The table below lists the change in volume per atom and maximum gap near the Fermi level of 12 point defects in crystals that contain tellurium, all calculated with PBEsol in VASP 6.6.1.

| crystal | crystal structure | defect | change in volume (%) | max. gap near the Fermi level (eV) |
|---|---|---|---|---|
| CdTe | zinc blende | 25% Si | -6.657 | 0.79 |
| Cd3HgTe4 | P-43m | S-doped, cell of 32 atoms | -1.869 | 0.22 |
| ZnCd4Te5 | R3m | As-doped, cell of 30 atoms | -1.619 | 0.56 |
| K4SnTe4 | P-43m | 12.5% As | -1.439 | 0.42 |
| MgTe | wurtzite | 12.5% Li | -1.438 | 2.38 |
| MgCd4Te5 | I-4m2 | 20% Sb | -0.848 | 0.52 |
| Mg2Cd3Te5 | R3m | Al-doped, cell of 30 atoms | -0.025 | 0.94 |
| CaMg5Te6 | Cm | 10% Ga | -0.003 | 1.04 |
| MgZn3Te4 | Amm2 | 25% Sb, −0.75% biaxial strain in the (001) plane | 0.116 | 0.68 |
| Cd3TeO6 | P2_1/c | 16.7% In | 1.747 | 0.62 |
| Y2TeO2 | I4/mmm | 10% Pb | 2.671 | 1.23 |
| ZnCdTe2 | R3m | 25% I | 6.661 | 0.35 |

Comparing change in volume per atom and maximum gap near the Fermi level in this table, no clear relation between the two appears.